Listed here are distance to the site's neighbours and change in volume per atom for 10 point defects in crystals that contain gallium. The values were obtained from calculations with MACE-MPA-0 in MACE.

```
crystal	crystal structure	defect	mean distance to neighbours (Å)	change in volume (%)
GaB4P2N3	R3m	Al-doped, cell of 40 atoms	1.8533	-0.28
MgScGaO4	R3m	Li-doped, cell of 28 atoms	2.0245	-0.74
Sc2GaN3	P-3m1	Cd-doped, cell of 24 atoms	2.3162	3.53
Al5GaAs2P4	P3m1	Si-doped, cell of 48 atoms	2.3626	-0.62
Ga5BAs6	Pmm2	Si-doped, cell of 24 atoms	2.3826	-0.36
GaAs	wurtzite	5.56% Fe	2.4069	-0.60
GaPt	P2_13	Si-doped, cell of 32 atoms	2.5753	-0.41
ZnGa2S4	I-4	Cl-doped, cell of 35 atoms	2.5774	0.61
Ga2Pt	I4/mmm	Ge-doped, −0.8% biaxial strain in the (001) plane, cell of 24 atoms	2.5814	-0.01
Ga6InSb7	Imm2	7.14% Se	2.6508	-0.60
```

Of the listed crystals, Ga6InSb7 with 7.14% Se has the largest distance to the site's neighbours, at 2.6508 Å, and Al-doped GaB4P2N3 the smallest, at 1.8533 Å. Across the table, the change in volume per atom shows no clear dependence on the distance to the site's neighbours.